Below are 10 crystals of space group Cm that contain oxygen. The mean nearest-neighbour distance and band gap in the table come from r2SCAN calculations run in the unnamed code. The mean atomic mass is given by the composition, so it does not come out of the calculations.

| crystal | mean atomic mass (u) | mean nearest-neighbour distance (Å) | band gap (eV) |
|---|---|---|---|
| TiNb2WO8 | 45 | 1.919 | 0.00 |
| TiTaNb2O8 | 45 | 1.913 | 0.00 |
| TiNbO4 | 34 | 1.906 | 0.00 |
| Sc2AlGaO6 | 28 | 1.920 | 3.44 |
| MgZnO2 | 30 | 1.966 | 2.55 |
| Zn5CdO6 | 45 | 1.982 | 0.90 |
| TiNb2VO8 | 34 | 1.894 | 0.00 |
| BaZr2PbO6 | 62 | 2.160 | 3.95 |
| Ti3NbO8 | 30 | 1.874 | 0.00 |
| NbIn2SbO8 | 48 | 1.955 | 2.57 |

Compare TiNb2WO8 and Sc2AlGaO6: almost equal in mean nearest-neighbour distance (1.919 Å vs. 1.920 Å), yet the band gap differs clearly (0.00 eV vs. 3.44 eV). There is a tendency for the band gap to be larger where the mean nearest-neighbour distance is larger. Compare Zn5CdO6 with Sc2AlGaO6: at 1.982 Å against 1.920 Å, the mean nearest-neighbour distance of Zn5CdO6 is larger, while its band gap of 0.90 eV is smaller than the 3.44 eV of Sc2AlGaO6. Keep in mind that these calculations say nothing about whether each crystal can be made. Some of them exist only on paper.